The table lists bulk modulus, volume per atom, density and Debye temperature for 20 crystals that contain sodium, all calculated at the PBEsol level with VASP.

| crystal | bulk modulus (GPa) | volume per atom (Å³) | density (g/cm³) | elastic Debye temperature (K) |
|---|---|---|---|---|
| Na8SO3 (Pm-3m) | 41 | 16.3 | 2.25 | 425 |
| NaMgBi (P4/nmm) | 26 | 28.5 | 4.98 | 182 |
| BaNaF3 (cubic perovskite) | 64 | 14.7 | 4.91 | 351 |
| K2Na2PCl (Pmn2_1) | 16 | 28.2 | 1.87 | 221 |
| NaAsSe2 (R-3m) | 45 | 22.7 | 4.69 | 284 |
| KNa3I4 (Pm-3m) | 16 | 35.7 | 3.58 | 151 |
| Rb2NaAuO (P4/mmm) | 22 | 28.0 | 4.83 | 176 |
| NaGaS2 (I-42d) | 36 | 22.4 | 2.90 | 233 |
| NaTa2AgO6 (Amm2) | 213 | 12.3 | 7.93 | 505 |
| Na2AuSn (F-43m) | 43 | 21.0 | 7.16 | 186 |
| K7NaS4 (P-43m) | 21 | 31.8 | 1.85 | 237 |
| KNa2Sb (Heusler) | 21 | 28.4 | 3.03 | 231 |
| NaSbO2 (R-3m) | 79 | 14.2 | 5.18 | 385 |
| Na4SiGeO6 (Cm) | 61 | 13.4 | 2.98 | 452 |
| NaAsTeSe (R3m) | 39 | 25.2 | 5.01 | 239 |
| NaSbO3 (R-3) | 78 | 13.2 | 4.86 | 390 |
| NaTi2BiO6 (P4/mmm) | 190 | 11.5 | 6.11 | 562 |
| NaCeTi2O6 (Fm-3m) | 196 | 11.4 | 5.18 | 665 |
| NaLi5Br2Cl4 (C2/m) | 30 | 18.5 | 2.69 | 334 |
| KNa2P (Heusler) | 25 | 23.0 | 2.10 | 312 |

Broadly, where the volume per atom is larger, the bulk modulus is lower. Not every pair fits. NaAsSe2 has 22.7 Å³ for the volume per atom and NaLi5Br2Cl4 has 18.5 Å³, but the bulk modulus of NaAsSe2 (45 GPa) is higher than that of NaLi5Br2Cl4 (30 GPa).

NaMgBi is a further exception: its volume per atom of 28.5 Å³ is larger than the 28.2 Å³ of K2Na2PCl, yet its bulk modulus, 26 GPa, is higher than that of K2Na2PCl (16 GPa). Mean bulk modulus: 110 GPa for the 8 crystals that contain oxygen, 32 GPa for all others.